## Calculated minimum direct gap and electron affinity across films that contain tin

PySCF was used to compute the minimum direct gap and electron affinity of 10 films that contain tin with LDA. The table collects the results. The structures themselves were not relaxed here. That was done before, with PBE.

```
crystal	crystal structure	film	minimum direct gap (eV)	electron affinity (eV)
SnPbSeS(11-20)	R3m	8.5 Å	1.1	3.94
SnPb2Se2S(11-20)	P3m1	6.5 Å	0.7	4.35
Sn2SeS(100)	Pmn2_1	4.1 Å	1.0	4.37
Cs2SnCl6(100)	Fm-3m	7.6 Å	2.6	4.79
SnO2(100)	rutile	12.1 Å	1.1	7.44
Ge2SnTe3(010)	Cm	4.3 Å	0.7	4.33
GeSn4Te4Se(11-20)	R3m	8.8 Å	0.8	4.29
Ge2SnTe2S(010)	Cm	6.3 Å	0.9	4.43
SnSeS(110)	Imma	13.5 Å	0.3	5.65
GeSnO4(100)	Cmmm	6.5 Å	0.9	7.70
```

The minimum direct gap ranges from 0.3 eV for SnSeS(110) up to 2.6 eV for Cs2SnCl6(100). Does the electron affinity follow the minimum direct gap here? Not in any clear way.